This table lists the Fermi velocities of 8 crystals of space group R-3m, as calculated with PBEsol in FLEUR. Mean atomic masses in the table follow from the formulas and are not results of the calculations.

```
crystal  mean Fermi velocity (×10⁵ m/s)  mean atomic mass (u)
ErTlSe2                            0.41                132.40
LiVTe2                             1.11                 78.27
NbAgP2                             3.52                 65.68
CoRh                               3.58                 80.92
RhRu                               6.27                101.99
IrRu                               7.13                146.64
Cd                                14.26                112.41
As                                16.02                 74.92
```

Fermi velocity shows no clear dependence on mean atomic mass here. With 16.02 ×10⁵ m/s, As has the highest Fermi velocity listed, while ErTlSe2 has the lowest at 0.41 ×10⁵ m/s.